Worked example: work function, surface energy, density of states near the Fermi level and mean nearest-neighbour distance of films with (110) faces

The work function, surface energy, density of states near the Fermi level and mean nearest-neighbour distance of 10 films with (110) faces were calculated with PBEsol. The program was the unnamed code. The results are in the table.

```
crystal	crystal structure	film	work function (eV)	surface energy (J/m²)	DOS within 0.2 eV of the Fermi level (states/eV per atom)	mean nearest-neighbour distance (Å)
NbC(110)	zinc blende	5.1 Å	4.0	2.169	0.58	2.025
PtSn4(110)	Ccce	8.4 Å	4.2	0.708	0.47	2.690
Ru(110)	fcc	4.0 Å	4.5	3.209	1.53	2.487
ThSi2(110)	I4_1/amd	7.2 Å	3.8	1.149	0.53	2.606
ZrTiN2(110)	P4/mmm	11.0 Å	2.5	1.469	0.43	2.147
Pt(110)	fcc	15.2 Å	5.4	2.330	1.83	2.708
Li(110)	bcc	12.1 Å	3.3	0.504	0.51	2.914
Ti(110)	fcc	11.5 Å	3.4	2.076	1.57	2.784
TiN(110)	rock salt	4.5 Å	3.3	3.157	0.54	2.042
Hf4TiN5(110)	I4/mmm	4.5 Å	2.8	1.698	0.48	2.167
```

Of all the crystals, Ru(110) has the highest surface energy. It is 3.209 J/m². At the other end stands Li(110), with 0.504 J/m². Crystals with a higher surface energy mostly have a higher density of states near the Fermi level as well. Not every pair follows the trend. Take ZrTiN2(110) and Li(110), with a surface energy of 1.469 J/m² and 0.504 J/m². The density of states near the Fermi level values are 0.43 states/eV per atom and 0.51 states/eV per atom. So the density of states near the Fermi level of ZrTiN2(110) is lower, against the trend. Ru(110) and TiN(110) have nearly the same surface energy, 3.209 J/m² and 3.157 J/m². Their density of states near the Fermi level differs clearly: 1.53 states/eV per atom against 0.54 states/eV per atom.